## Table of formation energy, shear modulus and volume per atom for crystals that contain carbon

We calculated the formation energy, shear modulus and volume per atom of 16 crystals that contain carbon with PET-OMAD-S. The runs were done in UPET 0.3.1. The table shows the results.

| crystal | formation energy (eV/atom) | shear modulus (GPa) | volume per atom (Å³) |
|---|---|---|---|
| Ti3VC2N2 (R3m) | -1.33 | 164.1 | 9.32 |
| HfTaVC3 (P3m1) | -0.73 | 183.1 | 10.59 |
| TaNbCN (P4/mmm) | -0.90 | 154.5 | 10.72 |
| TaNbC2 (Ama2) | -0.26 | 119.0 | 11.33 |
| V2SiC (P4/mmm) | 0.15 | 101.6 | 11.44 |
| Nb4C5 (I4/m) | -0.08 | 167.3 | 11.77 |
| TiMo3CN (Imm2) | -0.52 | 113.9 | 11.95 |
| Zr3TaC4 (Pm-3m) | -0.91 | 159.4 | 12.17 |
| Nb8C5N (Cmmm) | -0.73 | 134.5 | 12.23 |
| WMoC (P3m1) | -0.08 | 112.5 | 12.32 |
| TaWC (P3m1) | -0.37 | 120.0 | 12.92 |
| HfInC2 (P2/m) | 0.36 | 87.0 | 12.93 |
| Ti5NbC3 (P31m) | -0.69 | 68.2 | 13.09 |
| Hf2TaVC2 (Cm) | -0.59 | 82.2 | 13.98 |
| Si8SnC3 (Cm) | 0.14 | 77.8 | 15.42 |
| Si2SnC (Cm) | 0.42 | 43.5 | 17.45 |

The largest value of the shear modulus is 183.1 GPa, for HfTaVC3. The smallest is 43.5 GPa, for Si2SnC. Crystals with a higher shear modulus mostly have a smaller volume per atom.

Zr3TaC4 is an exception. Its shear modulus is higher than that of TaNbC2 (159.4 GPa against 119.0 GPa). But its volume per atom is larger: 12.17 Å³ against 11.33 Å³. Compare also Nb8C5N with V2SiC. Nb8C5N has the higher shear modulus of the two (134.5 GPa and 101.6 GPa). Even so, the volume per atom of Nb8C5N is larger: 12.23 Å³, against 11.44 Å³ for V2SiC. Split the table into the 3 crystals that contain silicon and the rest. The mean shear modulus is 74.3 GPa for the first group and 128.1 GPa for the second.